**Calculated electron affinity, ionisation energy and minimum direct gap for films that contain sulfur**

In this section we compare 8 films that contain sulfur. With PBEsol in PySCF 2.15.1, we calculate their electron affinity, ionisation energy and minimum direct gap, which the table lists. The crystal structures come from an earlier relaxation with r2SCAN.

```
crystal,crystal structure,film,electron affinity (eV),ionisation energy (eV),minimum direct gap (eV)
SnPb4Se3S2(11-20),R-3m,8.5 Å,3.53,4.41,0.939
KInS2(11-20),R-3m,3.9 Å,2.61,5.22,2.676
PtS(101),P4_2/mmc,18.1 Å,5.05,5.30,0.256
ZnPbS2(11-20),R3m,5.8 Å,3.66,5.38,1.882
Cd2SeS(10-10),P6_3mc,11.0 Å,4.72,5.61,0.892
Li2S(110),antifluorite,10.1 Å,2.08,5.61,3.561
Cd3Se2S(010),Cmc2_1,7.4 Å,4.32,5.76,1.446
Zr2HfS6(10-10),P-3m1,8.1 Å,5.32,6.57,1.288
```

As a rule, the table shows a smaller electron affinity for crystals whose minimum direct gap is larger. Cd3Se2S(010) does not follow this trend. Its minimum direct gap is larger than that of SnPb4Se3S2(11-20) (1.446 eV against 0.939 eV), but its electron affinity is larger (4.32 eV against 3.53 eV). We find a further exception in Zr2HfS6(10-10) and Cd2SeS(10-10). Although Zr2HfS6(10-10) has the larger minimum direct gap (1.288 eV for Zr2HfS6(10-10), 0.892 eV for Cd2SeS(10-10)), its electron affinity of 5.32 eV is larger than the 4.72 eV of Cd2SeS(10-10). At 3.561 eV, the minimum direct gap of Li2S(110) is the largest minimum direct gap in the table. The smallest minimum direct gap belongs to PtS(101), with 0.256 eV.